Transverse speed of sound, mean nearest-neighbour distance and longitudinal speed of sound in crystals of space group Pmm2, calculated values

Calculated data: transverse speed of sound, mean nearest-neighbour distance and longitudinal speed of sound of 12 crystals of space group Pmm2. Method: PET-MAD-S 1.6. Program: UPET 0.3.1.

\begin{tabular}{lrrr}
\hline
crystal & transverse speed of sound (km/s) & mean nearest-neighbour distance (Å) & longitudinal speed of sound (km/s) \\
\hline
Ga4SbAsP2 & 2.903 & 2.43 & 4.96 \\
Al3GaBiSb3 & 2.297 & 2.68 & 4.09 \\
AlGaPN & 4.274 & 2.07 & 7.49 \\
In2CuAg & 1.519 & 2.82 & 3.26 \\
Al3InSb2As2 & 2.564 & 2.56 & 4.61 \\
AlGaAsN & 3.513 & 2.10 & 6.23 \\
MgZr2Hf & 2.014 & 3.14 & 3.91 \\
Al3InSbP3 & 3.154 & 2.45 & 5.66 \\
InCuAg2 & 1.708 & 2.83 & 3.65 \\
Al4SbAsP2 & 3.440 & 2.44 & 6.02 \\
Al4As3P & 3.512 & 2.42 & 6.10 \\
In4SbAsP2 & 2.217 & 2.62 & 4.16 \\
\hline
\end{tabular}

There is a tendency here. Crystals with a higher transverse speed of sound usually have a higher longitudinal speed of sound. Compare Al3GaBiSb3 with In4SbAsP2. Al3GaBiSb3 has the higher transverse speed of sound (2.297 km/s against 2.217 km/s), but its longitudinal speed of sound is lower (4.09 km/s against 4.16 km/s). Longitudinal speed of sound ranges from 3.26 km/s for In2CuAg to 7.49 km/s for AlGaPN.

Some of these crystals exist only on paper. Calculations of this kind cannot tell which ones can be made.